The table below lists the volume per atom and density of 15 crystals of space group P3m1 that contain oxygen, which I calculated with vdW-DF-cx in SIESTA. The column with the mean atomic mass needs no calculation, since the formula already fixes it.

```
crystal,volume per atom (Å³),density (g/cm³),mean atomic mass (u)
Pt4Se3SO4,14.69,10.5,93
MgZn2Sn3O6,15.32,5.5,51
ZnCdO2,13.89,6.3,52
MgSnO2,15.74,4.6,44
YAlO3,11.73,4.6,33
ZnCuO2,11.71,5.7,40
MgZnO2,12.12,4.2,30
Mg2ZnCdO4,13.25,4.5,36
LaYO3,14.82,6.2,55
MgZn2Ge3O6,14.26,4.6,39
PtSeO,14.90,10.8,97
MgZn2O3,12.08,4.7,34
NaLiNbO2,12.74,4.0,31
MgZn2Hg3O6,14.50,8.1,71
MgCoO2,11.80,4.1,29
```

If we sort the table by volume per atom, ZnCuO2 comes at one end with 11.71 Å³ and MgSnO2 at the other with 15.74 Å³. If I compare two crystals from the table, the one with the larger volume per atom more often than not has the higher mean atomic mass. I would point to NaLiNbO2 and ZnCuO2 as a case that goes against this. Although NaLiNbO2 has the larger volume per atom (12.74 Å³, compared with 11.71 Å³), its mean atomic mass (31 u) is lower than that of ZnCuO2 (40 u). With 14.69 Å³ and 14.82 Å³, Pt4Se3SO4 and LaYO3 are almost equal in volume per atom. Their mean atomic mass, however, is 93 u and 55 u.